**Mean nearest-neighbour distance and effective electron mass of crystals that contain selenium**

Each row is one of 10 crystals that contain selenium. The columns give the mean nearest-neighbour distance and effective electron mass. These are calculated values (LDA, GPAW 26.7.0).

| crystal | mean nearest-neighbour distance (Å) | electron mass (mₑ) |
|---|---|---|
| GaCu2BSe4 (I-4) | 2.18 | 0.11 |
| Mo2Te3Se (P3m1) | 2.63 | 0.45 |
| GeSeS (P1) | 2.27 | 0.44 |
| YInAg2Se4 (I-4) | 2.59 | 0.18 |
| Ge2PbTe2Se (P3m1) | 2.87 | 0.20 |
| GeSe2 (P3_221) | 2.38 | 0.49 |
| AlGa3Te2Se2 (P3m1) | 2.49 | 0.10 |
| Zn8Cd2TeSe4S5 (Pm) | 2.35 | 0.12 |
| Zn8Cd2Te5Se4S (Pm) | 2.45 | 0.08 |
| Al2TeSe (P-6m2) | 2.53 | 0.43 |

The mean nearest-neighbour distance is largest for Ge2PbTe2Se (2.87 Å) and smallest for GaCu2BSe4 (2.18 Å). We find no clear link between mean nearest-neighbour distance and effective electron mass in this data.